On the change in volume per atom and distance to the site's neighbours of copper-doped crystals

Listed below are the change in volume per atom and distance to the site's neighbours of 11 copper-doped crystals, each of them calculated at the PBEsol level with Quantum ESPRESSO.

```
crystal    crystal structure                                                               defect  change in volume (%)  mean distance to neighbours (Å)
BaPd2            cubic Laves                                           Cu-doped, cell of 24 atoms                 −0.58                            2.721
Cs2PtF6                Fm-3m                                           Cu-doped, cell of 36 atoms                 −0.91                            1.874
HgTe             zinc blende                                           Cu-doped, cell of 32 atoms                 −2.53                            2.558
Ti3Au                  Pm-3n                                           Cu-doped, cell of 32 atoms                 −0.72                            2.787
MgZnO2                P4/mmm  Cu-doped, −1.5% biaxial strain in the (001) plane, cell of 32 atoms                  0.58                            2.116
Mg5Au                    R32                                           Cu-doped, cell of 24 atoms                 −0.28                            3.015
AlNi               CsCl type                                           Cu-doped, cell of 32 atoms                 −0.60                            2.499
Pd                       fcc                                           Cu-doped, cell of 27 atoms                 −0.72                            2.709
Al4CoNi3                R-3m                                           Cu-doped, cell of 32 atoms                  0.78                            2.510
NiPtF4                  Cmmm                                           Cu-doped, cell of 24 atoms                  0.24                            2.062
Zr4Co7Si6              Im-3m                                           Cu-doped, cell of 34 atoms                  1.30                            2.562
```

Within this set, Cu-doped Mg5Au has the largest distance to the site's neighbours, at 3.015 Å, whereas Cu-doped Cs2PtF6 has the smallest distance to the site's neighbours, at 1.874 Å. For the crystals considered here, knowing the distance to the site's neighbours says little about the change in volume per atom, as no consistent relation between them can be seen. Cu-doped HgTe and Cu-doped Zr4Co7Si6 have nearly the same distance to the site's neighbours, 2.558 Å and 2.562 Å, yet their values of change in volume per atom differ clearly, at −2.53 % and 1.30 %.